Density, formation energy and volume per atom of crystals that contain copper

The table below collects the density, formation energy and volume per atom for 12 crystals that contain copper, computed with GAM in VASP 6.6.1. As for the mean atomic mass, that's read straight off the formula rather than computed.

\begin{tabular}{lrrrrr}
\hline
crystal & structure & density (g/cm³) & formation energy (eV/atom) & mean atomic mass (u) & volume per atom (Å³) \\
\hline
Be3CuS4 & P-43m & 2.869 & -0.3028 & 27.35 & 15.83 \\
In2CuAgS4 & I-4 & 4.485 & -0.3708 & 66.16 & 24.50 \\
YCuO2 & R-3m & 4.785 & -2.1030 & 46.11 & 16.00 \\
Sr2NiCuP2 & P-6m2 & 4.813 & -0.4442 & 59.90 & 20.67 \\
CuPN2 & I-42d & 5.065 & -0.0024 & 30.63 & 10.04 \\
Sr2NiCuSb2 & P-6m2 & 5.495 & -0.3208 & 90.17 & 27.25 \\
Ti2CuRu & P4/mmm & 7.336 & -0.2748 & 65.09 & 14.73 \\
AlCuPd2 & I4/mmm & 8.811 & -0.5810 & 75.84 & 14.29 \\
AlCuRu2 & Heusler & 9.095 & -0.0953 & 73.17 & 13.36 \\
Nb2CuRu & Cmmm & 9.276 & 0.0205 & 87.61 & 15.68 \\
CuRuMo2 & Cmmm & 10.295 & 0.2282 & 89.13 & 14.38 \\
Ta2CuRu & Cmmm & 14.005 & -0.0006 & 131.63 & 15.61 \\
\hline
\end{tabular}

Broadly, crystals with a higher density also have a higher formation energy, though not every pair follows this. Take AlCuPd2 and Be3CuS4, though. The density of AlCuPd2 is higher, 8.811 g/cm³ to 2.869 g/cm³, but its formation energy, at −0.5810 eV/atom, is lower than the −0.3028 eV/atom of Be3CuS4. Averaging the formation energy over the 5 crystals that contain ruthenium gives −0.0244 eV/atom. Over the others it gives −0.5893 eV/atom.

Some of these crystals exist only on paper, and calculations of this kind cannot tell whether all of them can be made.